All change in volume per atom and distance to the site's neighbours values for the 15 point defects in crystals that contain indium below were calculated in GPAW 26.7.0 at the PBE level.

| crystal | crystal structure | defect | change in volume (%) | mean distance to neighbours (Å) |
|---|---|---|---|---|
| AlIn2Sb2As | Imm2 | 25% Se, −4.5% biaxial strain in the (001) plane | 0.6 | 2.760 |
| AlInSbP | R3m | 25% S | 2.0 | 2.639 |
| In3SbAs2 | Pm | Te-doped, cell of 24 atoms | 1.4 | 2.941 |
| Ga2In2AsP3 | Pm | 25% Cd | 2.3 | 2.555 |
| GaInS3 | R3c | Zn-doped, cell of 30 atoms | −1.4 | 2.546 |
| Al2GaInSb2As2 | Pm | 12.5% S, +1.2% biaxial strain in the (001) plane | −0.7 | 2.610 |
| YScInN3 | Cmcm | S-doped, cell of 24 atoms | 6.2 | 2.592 |
| AlIn2N3 | P3m1 | 16.7% C | 2.2 | 2.123 |
| Hf2InC | P6_3/mmc | 25% Sn, +1.5% biaxial strain in the (0001) plane | −0.7 | 3.229 |
| GaInSe2 | P4/mmm | Sb-doped, cell of 32 atoms | 0.5 | 2.915 |
| In7Au4Bi | Amm2 | 14.3% Sn | 0.5 | 2.914 |
| AlIn2As2P | Cm | 16.7% Si | 0.5 | 2.537 |
| Ga4InAs5 | R3m | C-doped, cell of 30 atoms | −4.3 | 2.160 |
| InBP2 | P-4m2 | Ge-doped, cell of 32 atoms | −1.3 | 2.388 |
| GaIn5As6 | Pm | Pb-doped, cell of 24 atoms | 1.9 | 2.774 |

At one end of the range stands Hf2InC with 25% Sn, whose distance to the site's neighbours of 3.229 Å is the largest in the table, and at the other end AlIn2N3 with 16.7% C, with 2.123 Å. Across these entries, the change in volume per atom does not follow the distance to the site's neighbours in any recognizable way. Although the distance to the site's neighbours of AlIn2N3 with 16.7% C (2.123 Å) is almost equal to that of C-doped Ga4InAs5 (2.160 Å), their changes in volume per atom differ markedly, at 2.2 % and −4.3 %.